Table of calculated density of states near the Fermi level and mean nearest-neighbour distance for films with (110) faces

The density of states near the Fermi level and mean nearest-neighbour distance reported here for 16 films with (110) faces are calculated values. They were obtained with Quantum ESPRESSO, using PBEsol.

```
crystal,crystal structure,film,DOS within 0.2 eV of the Fermi level (states/eV per atom),mean nearest-neighbour distance (Å)
RuO2(110),I4_1/amd,6.7 Å,0.9,1.907
InN(110),–,"8 Å, In at the surface",0.2,2.260
CoNiSi2(110),P4/mmm,5.9 Å,0.5,2.341
FeCo(110),CsCl type,8.0 Å,0.7,2.381
HfCoW(110),Fmmm,4.3 Å,1.3,2.421
Al2Pt(110),antifluorite,8.3 Å,0.4,2.498
V(110),bcc,16.7 Å,1.6,2.508
Mo(110),bcc,4.4 Å,1.0,2.532
Ru(110),fcc,8.0 Å,1.2,2.540
TiTaRu2(110),P4/mmm,4.3 Å,0.8,2.549
Mn2ZnAl(110),P4/mmm,5.7 Å,0.8,2.559
CuSn4(110),Ccce,5.6 Å,0.4,2.661
Al(110),fcc,9.9 Å,0.5,2.779
Ti(110),fcc,11.5 Å,1.6,2.783
InAg(110),–,"10 Å, Ag at the surface",0.3,2.801
YSb(110),rock salt,10.8 Å,0.3,3.013
```

The density of states near the Fermi level does not follow the mean nearest-neighbour distance in any clear way for these crystals. Although the mean nearest-neighbour distances of Al2Pt(110) and Ru(110) are almost equal, at 2.498 Å and 2.540 Å, their densities of states near the Fermi level are clearly different, at 0.4 states/eV per atom and 1.2 states/eV per atom.